Here we compare 8 crystals that contain aluminium by their elastic constant C33, shear modulus and minimum direct gap. Every value comes from a PBEsol calculation in VASP.

| crystal | structure | C33 (GPa) | shear modulus (GPa) | minimum direct gap (eV) |
|---|---|---|---|---|
| AlCuSe2 | R-3m | 251.9 | 17 | 1.737 |
| AlHgAsSe | R3m | 117.9 | 25 | 0.219 |
| AlIn2As3 | I-4m2 | 85.5 | 30 | 0.270 |
| Al5Sb3As2 | I-4m2 | 88.3 | 32 | 0.715 |
| AlGa3Sb2As2 | P-4m2 | 92.1 | 34 | 0.309 |
| Al4SbAsP2 | P-42m | 107.7 | 39 | 0.455 |
| Al3GaInP5 | R3m | 160.4 | 44 | 1.289 |
| Al2Ga3InN6 | R3 | 341.3 | 99 | 1.985 |

Between AlIn2As3, at 85.5 GPa, and Al2Ga3InN6, at 341.3 GPa, lie the elastic constants C33 of all the other crystals. Crystals with a larger minimum direct gap mostly have a higher elastic constant C33 as well.

The trend does not hold for Al5Sb3As2 and AlHgAsSe. The minimum direct gap of Al5Sb3As2 (0.715 eV) exceeds that of AlHgAsSe (0.219 eV), while the elastic constant C33 of Al5Sb3As2 (88.3 GPa) is lower than the 117.9 GPa of AlHgAsSe. On average, the elastic constant C33 comes to 98.3 GPa for the 5 crystals that contain arsenic and to 251.2 GPa for the rest.